Table of density and volume per atom for crystals of space group P6_3/mmc

The table below lists the density and volume per atom of 16 crystals of space group P6_3/mmc. All values were calculated with SevenNet-0 in SevenNet.

```
crystal	density (g/cm³)	volume per atom (Å³)
Ti2AlN	4.3	13.295
CsCuCl3	3.6	27.845
HfPbO3	9.6	15.009
Rh3Ru	12.0	14.193
WN2	12.1	9.723
YScO3	4.4	13.869
Ag	9.9	18.093
NdAl3NiPd	6.2	17.533
Li3Ni	2.4	13.847
InCuAu	12.0	17.332
Nb4SiC3	7.1	12.803
ScInS3	3.6	23.690
Hf2S	11.0	19.507
ZrAs	6.7	20.701
Re	20.5	15.110
V2Cu3Sb4	7.6	18.848
```

- Within this set of crystals, volume per atom and density showed no clear connection.
- Each density followed from the mean atomic mass divided by the volume per atom. Since the masses were in u and the volumes in Å³, the values were multiplied by 1.6605 to get g/cm³.
- The mean volume per atom was 21.342 Å³ for the 3 crystals that contain copper and 15.952 Å³ for the remaining ones.